**Films with (010) faces compared by density of states near the Fermi level and surface energy**

Each row gives one of 9 films with (010) faces. The columns hold the density of states near the Fermi level and surface energy, as calculated with PBE in CP2K 2026.2.

```
crystal           crystal structure    film  DOS within 0.2 eV of the Fermi level (states/eV per atom)  surface energy (J/m²)
Zr2HfAl3Ni3(010)               Amm2  11.9 Å                                                       0.69                   2.12
PdSi(010)                      Pnma   3.5 Å                                                       0.47                   1.28
VNiPt(010)                     Imm2   3.7 Å                                                       2.08                   2.70
Nb2W3(010)                     Fmmm   9.1 Å                                                       0.78                   2.80
NbWO4(010)                     Cmmm   7.1 Å                                                       0.47                   0.97
ZrSn2(010)                     Fddd   4.8 Å                                                       0.76                   1.11
ZrTi2N3(010)                   Immm   8.8 Å                                                       0.48                   1.29
CrSb2(010)                     Pnnm  13.8 Å                                                       0.52                   0.72
ZrHfN2(010)                    C2/m   4.8 Å                                                       0.65                   2.50
```

In this table, the density of states near the Fermi level tends to be higher where the surface energy is higher. PdSi(010) and CrSb2(010) do not fit the tendency. The surface energy is 1.28 J/m² for PdSi(010) and 0.72 J/m² for CrSb2(010). The density of states near the Fermi level is 0.47 states/eV per atom for PdSi(010) and 0.52 states/eV per atom for CrSb2(010), so the density of states near the Fermi level of PdSi(010) is lower. ZrTi2N3(010) and ZrSn2(010) form a further exception. ZrTi2N3(010) has the higher surface energy, 1.29 J/m² against 1.11 J/m², yet its density of states near the Fermi level is lower, 0.48 states/eV per atom against 0.76 states/eV per atom.